Calculations with PET-MAD-S 1.6 in UPET 0.3.1 were made for 11 crystals of three elements, and the density and mean nearest-neighbour distance obtained from them are listed below. The mean atomic mass was derived from the formula of each crystal rather than from the calculations.

```
crystal	density (g/cm³)	mean nearest-neighbour distance (Å)	mean atomic mass (u)
K2SiF6 (Fm-3m)	2.8	1.9548	24
MgCuP (Pnma)	4.5	2.4600	40
Mg2Cu3Si (P6_3/mmc)	5.3	2.5618	45
CsRb3F4 (Pm-3m)	4.1	2.8706	58
Sr2SnS4 (Ama2)	3.7	2.5469	60
GaInP2 (R-3m)	5.5	2.6174	62
NbWSi4 (F222)	7.8	2.5608	65
YNiSb (half-Heusler)	7.1	2.7396	90
LiInTe2 (I-42d)	4.7	2.7689	94
ZnCdTe2 (I-42d)	5.7	2.6985	108
CsPbI3 (Cmcm)	5.1	3.3699	144
```

Where the mean nearest-neighbour distance was larger, the mean atomic mass was mostly higher too. This did not hold for CsRb3F4 and NbWSi4. The mean nearest-neighbour distance of CsRb3F4 was larger (2.8706 Å against 2.5608 Å), while its mean atomic mass was lower (58 u against 65 u). Among the crystals of the table, CsPbI3 had the largest mean nearest-neighbour distance, at 3.3699 Å, and K2SiF6 the smallest, at 1.9548 Å.